**Change in volume per atom, substitution energy and distance to the site's neighbours of phosphorus-doped crystals**

Each of the 13 phosphorus-doped crystals in the table has its change in volume per atom, substitution energy and distance to the site's neighbours listed, as calculated with MACE-MPA-0+D3(BJ) in MACE.

```
crystal,crystal structure,defect,change in volume (%),substitution energy (eV),mean distance to neighbours (Å)
Zr3GeO8,I-42m,"P-doped, cell of 24 atoms",6.732,7.299,2.52
La2O3,P-3m1,"P-doped, cell of 30 atoms",5.001,6.598,2.75
Li8S3O,Pm-3m,"P-doped, cell of 48 atoms",2.898,3.822,2.45
Hf2SeS3,P3m1,"P-doped, cell of 24 atoms",0.113,2.299,2.50
Ga4TeSe3,P3m1,"P-doped, cell of 32 atoms",-0.103,1.079,2.35
ZrHf2Se6,P-3m1,"P-doped, cell of 36 atoms",-0.528,1.717,2.52
WMoSe2S2,P-6m2,"P-doped, cell of 24 atoms",-0.533,1.549,2.41
PtSn2S6,C2/m,"P-doped, cell of 27 atoms",-0.844,1.504,2.49
Zn2HgSeS2,P3m1,"P-doped, cell of 36 atoms",-1.222,0.737,2.43
W2SeS3,P3m1,"P-doped, cell of 24 atoms",-1.273,0.785,2.43
WSeS,P3m1,"P-doped, cell of 36 atoms",-1.399,0.973,2.40
AlSb,zinc blende,"P-doped, cell of 32 atoms",-2.344,-0.639,2.40
WSnSeS3,P3m1,"P-doped, cell of 24 atoms",-2.650,0.834,2.43
```

Crystals with a higher substitution energy mostly have a larger distance to the site's neighbours as well. The tendency does not hold for P-doped Ga4TeSe3 and P-doped Zn2HgSeS2. The substitution energy of P-doped Ga4TeSe3 is higher, at 1.079 eV against 0.737 eV, but its distance to the site's neighbours is smaller: 2.35 Å against 2.43 Å. All defects here are neutral. Their energies are given for atoms exchanged with the pure elements.